**Films that contain lanthanum: density of states near the Fermi level and work function**

Using SIESTA 5.4.2 at the PBEsol level, we obtained the density of states near the Fermi level and work function of 14 films that contain lanthanum, as listed below. Structural relaxation had been carried out beforehand with r2SCAN.

| crystal | crystal structure | film | DOS within 0.2 eV of the Fermi level (states/eV per atom) | work function (eV) |
|---|---|---|---|---|
| La2CoCuO6(11-20) | R-3 | 8.2 Å | 0.6 | 5.2 |
| LaBi(001) | rock salt | 16.4 Å | 0.1 | 3.5 |
| LaInPt(10-10) | P-62m | 13.2 Å | 0.8 | 2.5 |
| LaCuAuGe2(100) | I-4m2 | 10.7 Å | 0.4 | 3.8 |
| LaNi2As2(101) | I4/mmm | 11.4 Å | 0.7 | 4.4 |
| La2Ni2Sn(100) | P4/mbm | 11.2 Å | 0.6 | 1.9 |
| KLaNb2O6(100) | I-42m | 11.3 Å | 0.3 | 2.8 |
| LaPt2Si2(110) | P4/nmm | 8.5 Å | 0.3 | 3.8 |
| LaPd2Sb2(100) | P4/nmm | 9.3 Å | 0.6 | 4.0 |
| LaC2(110) | I4/mmm | 11.0 Å | 0.4 | 2.3 |
| LaTiO3(100) | Pnma | 5.6 Å | 0.5 | 2.2 |
| LaSi(001) | Pnma | 12.0 Å | 1.0 | 2.4 |
| LaAu2(10-11) | P6/mmm | 5.4 Å | 0.6 | 3.1 |
| LaBC(100) | I4mm | 6.0 Å | 0.6 | 3.3 |

No clear relation between work function and density of states near the Fermi level is apparent in this table. Of all entries, La2CoCuO6(11-20) has the largest work function (5.2 eV) and La2Ni2Sn(100) the smallest (1.9 eV).